# The volume per atom and formation energy of crystals of space group P4/mmm

For this report I calculated the volume per atom and formation energy of 14 crystals of space group P4/mmm, using PBEsol in VASP 6.6.1, and the results are gathered in the table below. The mean atomic mass in the table is not a calculated result, as it follows directly from the chemical formula.

| crystal | volume per atom (Å³) | formation energy (eV/atom) | mean atomic mass (u) |
|---|---|---|---|
| CaEuTi2O6 | 11.5 | -3.26 | 38 |
| Sr2ZrMnO6 | 12.6 | -2.83 | 42 |
| Sr3Nb2SnO9 | 13.1 | -2.74 | 47 |
| Ba2TaFeO6 | 13.1 | -2.69 | 61 |
| SrSc2PbO6 | 13.7 | -2.44 | 48 |
| Ca2ZnCdO4 | 12.6 | -2.09 | 40 |
| ScH2F | 15.0 | -1.42 | 16 |
| MoTe3O12 | 13.5 | -1.08 | 42 |
| HfVCN | 10.4 | -1.01 | 64 |
| Ga2PdPt | 14.6 | -0.55 | 110 |
| ZrZn2Al | 16.2 | -0.42 | 62 |
| HfCo2W | 13.7 | -0.06 | 120 |
| ZnAlRe2 | 14.3 | 0.25 | 116 |
| CoAg | 13.7 | 0.47 | 83 |

On the whole, crystals with a higher mean atomic mass also have a higher formation energy, although the pattern is not perfect. Sr3Nb2SnO9 goes against this. Its mean atomic mass is higher than that of ScH2F (47 u against 16 u), yet its formation energy is lower (-2.74 eV/atom against -1.42 eV/atom). Likewise, Ba2TaFeO6 has a higher mean atomic mass than MoTe3O12 (61 u and 42 u respectively), but the formation energy of Ba2TaFeO6 is lower, with -2.69 eV/atom against -1.08 eV/atom. For the 7 crystals that contain oxygen, the average formation energy comes to -2.45 eV/atom, against -0.39 eV/atom for the remaining crystals.